Iridium-doped crystals that contain silicon, with calculated change in volume per atom, substitution energy and distance to the site's neighbours

The table listed the change in volume per atom, substitution energy and distance to the site's neighbours of 6 iridium-doped crystals that contain silicon, calculated with r2SCAN in the unnamed code.

\begin{tabular}{lrrrrr}
\hline
crystal & crystal structure & defect & change in volume (\%) & substitution energy (eV) & mean distance to neighbours (Å) \\
\hline
SiO2 & P3\_221 & Ir-doped, cell of 27 atoms & 4.2 & 10.24 & 1.89 \\
Si3N4 & P6\_3/m & Ir-doped, cell of 42 atoms & 1.5 & 7.81 & 1.97 \\
CoSi2 & fluorite & Ir-doped, cell of 24 atoms & 2.6 & -0.17 & 2.43 \\
NiSi & P2\_13 & Ir-doped, cell of 32 atoms & 1.3 & -0.48 & 2.46 \\
Ti2Pt2SiGe & P-4m2 & Ir-doped, cell of 24 atoms & -0.1 & 0.63 & 2.53 \\
AlCo2Si2 & P-3m1 & Ir-doped, cell of 45 atoms & 1.4 & -0.14 & 2.53 \\
\hline
\end{tabular}

A larger distance to the site's neighbours mostly went together with a smaller change in volume per atom. The tendency did not hold for Ir-doped CoSi2 and Ir-doped Si3N4. With a larger distance to the site's neighbours (2.43 Å against 1.97 Å), Ir-doped CoSi2 nevertheless had the larger change in volume per atom of the two (2.6 % against 1.5 %).

Defect energies were calculated for neutral defects, with atoms exchanged with the pure elements.